**Table of elastic constant C33 and shear modulus: crystals of three elements**

PET-OMat-S calculations in UPET gave the elastic constant C33 and shear modulus listed here for 6 crystals of three elements.

| crystal | C33 (GPa) | shear modulus (GPa) |
|---|---|---|
| KLaCl4 (R-3m) | 26 | 10.3 |
| LaPbBi2 (P4/mmm) | 71 | 16.6 |
| Nb6PdPt (P4/mmm) | 231 | 50.0 |
| Ni7RuSi4 (P-3m1) | 314 | 64.3 |
| Ta2ZnO6 (P4_2/mnm) | 344 | 80.3 |
| NiMoP2 (P-3m1) | 341 | 101.3 |

The highest shear modulus belongs to NiMoP2 (101.3 GPa), the lowest to KLaCl4 (10.3 GPa). Crystals with a higher shear modulus mostly have a higher elastic constant C33 as well. NiMoP2 goes against this: its shear modulus is higher than that of Ta2ZnO6 (101.3 GPa against 80.3 GPa), yet its elastic constant C33 is lower (341 GPa against 344 GPa).